### A table of lattice parameter a and density for crystals of space group P4/mmm that contain molybdenum

We begin with a table of 7 crystals of space group P4/mmm that contain molybdenum and their lattice parameter a and density. The values come from calculations with optB88-vdW, carried out in CP2K 2026.2. Unlike the other columns, the mean atomic mass does not come from the calculations but from the formula of each crystal.

| crystal | a (Å) | mean atomic mass (u) | density (g/cm³) |
|---|---|---|---|
| TaMoC2 | 3.1327 | 75.2 | 11.47 |
| WMo3 | 3.1740 | 117.9 | 12.24 |
| NbMo3 | 3.2027 | 95.2 | 9.60 |
| WMoO6 | 3.8118 | 47.0 | 5.63 |
| Al5AgWMo | 3.8765 | 65.3 | 6.89 |
| WMoS6 | 4.6799 | 59.0 | 3.82 |
| WMoSe6 | 4.9586 | 94.2 | 5.12 |

Of all the crystals listed, WMoSe6 has the largest lattice parameter a, at 4.9586 Å. The smallest lattice parameter a belongs to TaMoC2, at 3.1327 Å. Crystals with a larger lattice parameter a tend to have a lower density. The tendency is not without exceptions. Compare WMo3 with TaMoC2: the lattice parameter a of WMo3, 3.1740 Å, is larger than the 3.1327 Å of TaMoC2, and yet the density of WMo3, 12.24 g/cm³, is higher than that of TaMoC2, 11.47 g/cm³.